The density of states near the Fermi level, mean nearest-neighbour distance and density of 13 crystals of space group P-3m1 are shown below. They were computed with SIESTA 5.4.2 at the AM05 level. Unlike the other values, the mean atomic mass follows directly from the formula.

| crystal | DOS within 0.2 eV of the Fermi level (states/eV per atom) | mean nearest-neighbour distance (Å) | density (g/cm³) | mean atomic mass (u) |
|---|---|---|---|---|
| TaMoN2 | 0.4 | 2.19 | 12.4 | 76 |
| Cu4AgS4 | 0.2 | 2.27 | 5.5 | 54 |
| Ga3Ni2 | 0.3 | 2.41 | 8.1 | 65 |
| Cu2Pt | 0.3 | 2.54 | 14.0 | 107 |
| CaAl2Si2 | 0.1 | 2.60 | 2.4 | 30 |
| CaAl2Ge2 | 0.1 | 2.64 | 3.7 | 48 |
| Ga3Ag2 | 0.4 | 2.64 | 7.6 | 85 |
| CaAl2Ga2 | 0.5 | 2.69 | 3.5 | 47 |
| Al3Ag | 0.3 | 2.81 | 4.9 | 47 |
| SrZn2Sb2 | 0.0 | 2.83 | 5.7 | 92 |
| AgAu3 | 0.3 | 2.87 | 17.2 | 175 |
| In3Ag | 0.4 | 3.03 | 8.1 | 113 |
| AgSn3 | 0.5 | 3.07 | 8.0 | 116 |

Crystals with a higher mean atomic mass mostly have a higher density as well. SrZn2Sb2 and Ga3Ni2 are an exception. SrZn2Sb2 has the higher mean atomic mass (92 u against 65 u). Yet its density is lower, at 5.7 g/cm³ against 8.1 g/cm³. Density equals mean atomic mass divided by volume per atom. The mean atomic mass of SrZn2Sb2 is larger than that of Ga3Ni2. Its volume per atom is also larger, 26.798 Å³ against 13.471 Å³. The volume wins, and SrZn2Sb2 is the less dense crystal.